The following table holds calculated values of the formation energy, mean nearest-neighbour distance and lattice thermal conductivity at 300 K for 10 crystals that contain arsenic. The calculations were done with PET-OMat-S+D3(BJ) in UPET. The mean atomic mass in the table was not calculated but follows from the formula of each crystal.

| crystal | structure | formation energy (eV/atom) | mean nearest-neighbour distance (Å) | mean atomic mass (u) | lattice thermal conductivity at 300 K (W/(m K)) |
|---|---|---|---|---|---|
| In7Sb3As4 | R3m | -0.0881 | 2.694 | 104.9 | 5.3 |
| GaAs | zinc blende | -0.2899 | 2.462 | 72.3 | 35.2 |
| GaAs | wurtzite | -0.2856 | 2.459 | 72.3 | 32.1 |
| Al7Sb3As4 | R3m | -0.2230 | 2.507 | 61.0 | 21.4 |
| Al5InAs6 | C222 | -0.3639 | 2.469 | 58.3 | 22.8 |
| Al4Sb2AsP | I-42m | -0.2314 | 2.472 | 57.2 | 29.6 |
| BAs | zinc blende | -0.0192 | 2.066 | 42.9 | 1072.9 |
| NaBeAs | P6_3/mmc | -0.3735 | 2.485 | 35.6 | 11.9 |
| Al2BAsP2 | I-4m2 | -0.2283 | 2.222 | 33.6 | 26.8 |
| B6As | R-3m | -0.1416 | 1.773 | 20.0 | 119.5 |

Where the mean nearest-neighbour distance is larger, the lattice thermal conductivity at 300 K is mostly lower. Against this tendency, GaAs (zinc blende) has a larger mean nearest-neighbour distance than Al2BAsP2 (2.462 Å against 2.222 Å) and still a higher lattice thermal conductivity at 300 K (35.2 W/(m K) against 26.8 W/(m K)). A mean lattice thermal conductivity at 300 K of 406.4 W/(m K) is found for the 3 crystals that contain boron, compared with 22.6 W/(m K) for the rest. The lattice thermal conductivity at 300 K ranges from 5.3 W/(m K) for In7Sb3As4 to 1072.9 W/(m K) for BAs.